Calculated density, volume per atom and formation energy across crystals of space group R3m

The table below lists the density, volume per atom and formation energy of 17 crystals of space group R3m, all calculated with PBE in the unnamed plane-wave code.

| crystal | density (g/cm³) | volume per atom (Å³) | formation energy (eV/atom) |
|---|---|---|---|
| Zn2Al2CdO6 | 5.18 | 11.45 | -1.9351 |
| Mg5SeS4 | 2.29 | 23.84 | -1.3903 |
| Zn2In2CdO6 | 6.14 | 13.98 | -1.3365 |
| HfTi4Cr2N7 | 6.99 | 9.70 | -1.3014 |
| Ca2Zn3Te3Se2 | 4.26 | 31.86 | -0.8973 |
| CaZnIN | 5.15 | 19.84 | -0.5559 |
| NbAu3Se3S | 7.03 | 28.12 | -0.3697 |
| TaAu3Se3S | 7.60 | 28.41 | -0.3541 |
| Ga2In2SbP3 | 4.68 | 25.91 | -0.2259 |
| Ge4TeSe3 | 5.42 | 25.10 | -0.1797 |
| Al3InSb4 | 4.48 | 31.63 | -0.1446 |
| CuPdSiGe3 | 6.57 | 17.52 | -0.0220 |
| CdRuBiP | 8.53 | 22.08 | 0.0386 |
| Fe2Co2Ni | 8.49 | 11.28 | 0.0407 |
| Si4SnC5 | 4.16 | 11.61 | 0.0527 |
| CdRuAsP | 6.03 | 21.99 | 0.0635 |
| CdRuSbP | 6.47 | 23.51 | 0.0784 |

The largest volume per atom belongs to Ca2Zn3Te3Se2 (31.86 Å³) and the smallest to HfTi4Cr2N7 (9.70 Å³). This set of crystals reveals no clear connection between the density and the volume per atom.

Mean atomic mass divided by volume per atom gives the density. With u for mass and Å³ for volume, the factor 1.6605 turns this into g/cm³. Similar densities do not guarantee similar volumes per atom. CdRuBiP has 8.53 g/cm³ and 22.08 Å³, while Fe2Co2Ni has 8.49 g/cm³ and 11.28 Å³. Moving one element down its group does not shift the volume per atom in a single direction: CdRuAsP 21.99 Å³, CdRuSbP 23.51 Å³, CdRuBiP 22.08 Å³.